Calculated minimum optical phonon frequency, volume per atom and transverse speed of sound of crystals of space group Cmme

For 7 crystals of space group Cmme, I ran PET-OMAD-S calculations in UPET and collected the minimum optical phonon frequency, volume per atom and transverse speed of sound in the table below.

| crystal | min. optical phonon at Γ (cm⁻¹) | volume per atom (Å³) | transverse speed of sound (km/s) |
|---|---|---|---|
| Hf4CN2 | 65.10 | 13.3 | 3.04 |
| HfMoSi4 | 87.79 | 14.6 | 3.58 |
| TiWSi4 | 98.11 | 13.6 | 3.75 |
| ZrMoSi4 | 103.08 | 14.7 | 3.79 |
| NbWSi4 | 117.14 | 13.9 | 4.17 |
| WMoSi4 | 131.11 | 13.3 | 4.48 |
| NbMoSi4 | 133.58 | 13.8 | 4.65 |

Hf4CN2 sits at the low end with a minimum optical phonon frequency of 65.10 cm⁻¹, and NbMoSi4 at the high end with 133.58 cm⁻¹. If you rank the rows by transverse speed of sound, the minimum optical phonon frequency comes out in the same order with no exceptions. Of these crystals, 4 contain molybdenum. Their mean minimum optical phonon frequency is 113.89 cm⁻¹, while the others have a mean of 93.45 cm⁻¹.